The following table gives calculated values for 11 crystals that contain carbon: the mean nearest-neighbour distance, density of states near the Fermi level and density, obtained with r2SCAN in the unnamed code.

```
crystal             mean nearest-neighbour distance (Å)  DOS within 0.2 eV of the Fermi level (states/eV per atom)  density (g/cm³)
HfTiPC (P3m1)                                    2.3174                                                        0.5              8.0
Zr3Hf3C2N2 (Pm)                                  2.2677                                                        0.5              9.7
Ti6ZnAlC2 (P4/mmm)                               2.2483                                                        0.6              4.7
Si2Ge2PbC (P3m1)                                 2.2441                                                        0.2              6.1
ZrWC2 (R-3m)                                     2.2304                                                        0.3             10.8
TiTa3C4 (I4/mmm)                                 2.2070                                                        0.3             12.2
Zr2W2C3 (R3m)                                    2.1946                                                        0.4             11.0
Ti3CrCN3 (Cm)                                    2.0782                                                        0.3              5.5
TiMoC2 (P-6m2)                                   2.0706                                                        0.4              5.9
Ta2CN (P3m1)                                     2.0361                                                        0.5             12.0
LiNiBC (P4/nmm)                                  1.7607                                                        0.6              3.4
```

Of the crystals in the table, HfTiPC has the largest mean nearest-neighbour distance (2.3174 Å) and LiNiBC has the smallest mean nearest-neighbour distance (1.7607 Å). Sorting the crystals by density leaves the mean nearest-neighbour distance without any clear order, so the two appear unrelated in this set.